Using revTPSS as implemented in VASP, we computed the density and volume per atom of 11 crystals of two elements, and the table shows them side by side.

| crystal | structure | density (g/cm³) | volume per atom (Å³) |
|---|---|---|---|
| ScCu | rock salt | 4.8 | 18.76 |
| PrZn | CsCl type | 7.3 | 23.56 |
| GaSb | zinc blende | 5.6 | 28.62 |
| MgSe | zinc blende | 3.2 | 26.55 |
| NiP | zinc blende | 4.8 | 15.49 |
| GaF | zinc blende | 3.4 | 21.58 |
| CuO | WC type | 7.1 | 9.36 |
| TaS2 | CdI2 type | 6.8 | 19.88 |
| Te2Br | antifluorite | 5.8 | 31.73 |
| ZnS | wurtzite | 4.1 | 19.76 |
| CuO | P4/mmm | 6.0 | 11.03 |

In this table, volume per atom and density show no clear relation. Density follows from two numbers: the mean atomic mass and the volume per atom. Dividing the first, in u, by the second, in Å³, and multiplying by 1.6605 yields g/cm³. The largest volume per atom in the table belongs to Te2Br, at 31.73 Å³, and the smallest volume per atom to CuO (WC type), at 9.36 Å³.